A comparison of defect formation energy, density of states near the Fermi level, outward shift of the neighbours and maximum shift of a host atom in niobium vacancies

The table below lists the defect formation energy, density of states near the Fermi level, outward shift of the neighbours and maximum shift of a host atom of 11 niobium vacancies, calculated with PBEsol in VASP.

| crystal | crystal structure | defect | defect formation energy (eV) | DOS within 0.4 eV of the Fermi level (states/eV per atom) | mean outward shift of neighbours (Å) | max. shift of a host atom (Å) |
|---|---|---|---|---|---|---|
| Nb4GaSe8 | F-43m | Nb vacancy, cell of 25 atoms | 3.17 | 0.517 | -0.01 | 0.16 |
| NbSi2 | P6_222 | Nb vacancy, cell of 26 atoms | 4.11 | 0.325 | -0.06 | 0.15 |
| Nb2CN | R-3m | Nb vacancy, cell of 27 atoms | 2.86 | 0.338 | 0.04 | 0.14 |
| TaNbVC3 | P3m1 | Nb vacancy, cell of 23 atoms | 4.89 | 0.343 | 0.01 | 0.12 |
| TaNb2N3 | P-6m2 | Nb vacancy, +1.5% biaxial strain in the (0001) plane, cell of 23 atoms | 4.06 | 0.298 | 0.10 | 0.12 |
| TaNbRu6 | P4/mmm | Nb vacancy, cell of 31 atoms | 4.70 | 1.172 | -0.09 | 0.11 |
| Ti2NbN3 | I4/mmm | Nb vacancy, cell of 29 atoms | 1.44 | 0.379 | 0.02 | 0.11 |
| Nb3Pt | Pm-3n | Nb vacancy, cell of 31 atoms | 2.43 | 0.987 | -0.03 | 0.10 |
| TaNbN2 | Pmma | Nb vacancy, cell of 31 atoms | 1.94 | 0.240 | 0.07 | 0.09 |
| Ta4NbC5 | R-3m | Nb vacancy, cell of 39 atoms | 4.81 | 0.298 | 0.03 | 0.07 |
| NbC | I4/mmm | Nb vacancy, −0.8% biaxial strain in the (001) plane, cell of 31 atoms | 5.08 | 0.338 | 0.00 | 0.06 |

- For most pairs of crystals in the table, the one with the larger outward shift of the neighbours has the lower density of states near the Fermi level.
- The Nb vacancy in Ti2NbN3 and the Nb vacancy in NbSi2 go against this tendency. The Nb vacancy in Ti2NbN3 has the larger outward shift of the neighbours of the two (0.02 Å against -0.06 Å). Yet its density of states near the Fermi level is higher: 0.379 states/eV per atom against 0.325 states/eV per atom.
- Taking separately the 4 crystals that contain nitrogen, one finds a mean outward shift of the neighbours of 0.06 Å for them and of -0.02 Å for the rest.
- With an outward shift of the neighbours of 0.10 Å, the Nb vacancy in TaNb2N3 stands at the top of the set. The Nb vacancy in TaNbRu6 stands at the bottom, with -0.09 Å.

Only neutral defects are considered, and the energies refer to exchange of atoms with the pure elements.